For 10 crystals of space group P4/mbm, the density of states near the Fermi level, volume per atom, maximum atomic spin moment and degree of spin polarisation near the Fermi level were computed with PBEsol using VASP 6.6.1, and the results are collected in the following table.

```json
[
  {"crystal": "Gd2MgGe2", "DOS within 0.2 eV of the Fermi level (states/eV per atom)": 0.338, "volume per atom (Å³)": 22.222, "max. spin moment of an atom (μB)": 6.822, "degree of spin polarisation (%)": 4.47},
  {"crystal": "Gd2Pd2Pb", "DOS within 0.2 eV of the Fermi level (states/eV per atom)": 0.613, "volume per atom (Å³)": 22.194, "max. spin moment of an atom (μB)": 6.796, "degree of spin polarisation (%)": 3.95},
  {"crystal": "Pr2SnPb2", "DOS within 0.2 eV of the Fermi level (states/eV per atom)": 3.637, "volume per atom (Å³)": 29.765, "max. spin moment of an atom (μB)": 2.125, "degree of spin polarisation (%)": 84.81},
  {"crystal": "Pr2Au2Sn", "DOS within 0.2 eV of the Fermi level (states/eV per atom)": 3.122, "volume per atom (Å³)": 24.318, "max. spin moment of an atom (μB)": 2.014, "degree of spin polarisation (%)": 82.38},
  {"crystal": "Pr2Ge2Sn", "DOS within 0.2 eV of the Fermi level (states/eV per atom)": 3.119, "volume per atom (Å³)": 23.679, "max. spin moment of an atom (μB)": 1.998, "degree of spin polarisation (%)": 83.84},
  {"crystal": "MnMo2B2", "DOS within 0.2 eV of the Fermi level (states/eV per atom)": 0.511, "volume per atom (Å³)": 10.356, "max. spin moment of an atom (μB)": 1.953, "degree of spin polarisation (%)": 4.19},
  {"crystal": "MnW2B2", "DOS within 0.2 eV of the Fermi level (states/eV per atom)": 0.482, "volume per atom (Å³)": 10.411, "max. spin moment of an atom (μB)": 1.766, "degree of spin polarisation (%)": 11.38},
  {"crystal": "FeMo2B2", "DOS within 0.2 eV of the Fermi level (states/eV per atom)": 0.538, "volume per atom (Å³)": 10.217, "max. spin moment of an atom (μB)": 1.587, "degree of spin polarisation (%)": 33.45},
  {"crystal": "MnCr2B2", "DOS within 0.2 eV of the Fermi level (states/eV per atom)": 0.863, "volume per atom (Å³)": 8.541, "max. spin moment of an atom (μB)": 0.543, "degree of spin polarisation (%)": 10.01},
  {"crystal": "Nb2MnB2", "DOS within 0.2 eV of the Fermi level (states/eV per atom)": 0.537, "volume per atom (Å³)": 11.025, "max. spin moment of an atom (μB)": 0.455, "degree of spin polarisation (%)": 29.68}
]
```

The volumes per atom roughly follow the maximum atomic spin moments, with the larger volumes per atom found mostly among the crystals of larger maximum atomic spin moment. Compare Gd2MgGe2 and Pr2SnPb2: the maximum atomic spin moment is larger for Gd2MgGe2 (6.822 μB against 2.125 μB), whereas the volume per atom of Gd2MgGe2 is smaller (22.222 Å³ against 29.765 Å³). This does not follow the tendency.

In MnCr2B2 8.541 Å³, MnMo2B2 10.356 Å³, MnW2B2 10.411 Å³, where one element is exchanged for successive members of the same group, the volume per atom grows from each compound to the next. The 5 crystals that contain boron have a mean volume per atom of 10.110 Å³, against 24.436 Å³ for the rest.